We calculated the mean nearest-neighbour distance and density of 7 crystals that contain germanium with CHGNet 0.3.0+D3(BJ), using the chgnet package, and collected the results in the table below. Mean atomic masses were taken from the formulas rather than calculated.

| crystal | structure | mean atomic mass (u) | mean nearest-neighbour distance (Å) | density (g/cm³) |
|---|---|---|---|---|
| Hg2GeSe4 | I-4 | 112.8 | 2.481 | 7.090 |
| ZnCu2GeSe4 | I-42m | 72.6 | 2.390 | 5.627 |
| Ge3N4 | P6_3/m | 39.1 | 1.839 | 5.204 |
| GeO2 | Pa-3 | 34.9 | 1.937 | 6.511 |
| Si3GeSeN4O | P1 | 30.8 | 1.773 | 3.883 |
| Si2GeO6 | C2 | 25.0 | 1.641 | 3.173 |
| Si3GeO8 | Pmmm | 23.7 | 1.790 | 4.754 |

There is a clear tendency here. Where the density is higher, the mean nearest-neighbour distance is usually larger too. Compare GeO2 and ZnCu2GeSe4. The density is 6.511 g/cm³ for GeO2 and 5.627 g/cm³ for ZnCu2GeSe4, so GeO2 has the higher density. Still, its mean nearest-neighbour distance of 1.937 Å is smaller than the 2.390 Å of ZnCu2GeSe4. By density, Hg2GeSe4 comes out on top with 7.090 g/cm³ and Si2GeO6 at the bottom with 3.173 g/cm³.